Effective electron mass, volume per atom and effective hole mass computed for crystals that contain sulfur

For 8 crystals that contain sulfur we compute the effective electron mass, volume per atom and effective hole mass with SOGGA, using VASP 6.6.1, and collect the results in the table below.

```
crystal      structure  electron mass (mₑ)  volume per atom (Å³)  hole mass (mₑ)
Zn3BeSeS3          R3m                 0.3                18.417            0.44
Al4SeC2S           I-4                 0.3                15.697            0.43
MgZn2SeS2        I-4m2                 0.2                21.169            0.41
Zn2BeSeS2        I-4m2                 0.2                18.247            0.37
Zn3CdSeS3          R3m                 0.1                21.078            0.34
Zn3HgSeS3          R3m                 0.1                21.192            0.27
Ba2Ca2BiAsS       I4mm                 0.1                32.892            0.18
In4SeC2S           I-4                 0.1                20.867            0.14
```

A larger volume per atom tends to go with a smaller effective electron mass in this table. One exception concerns MgZn2SeS2 and In4SeC2S: MgZn2SeS2 has the larger volume per atom, 21.169 Å³ compared with 20.867 Å³, but its effective electron mass, 0.2 mₑ, is larger than the 0.1 mₑ of In4SeC2S.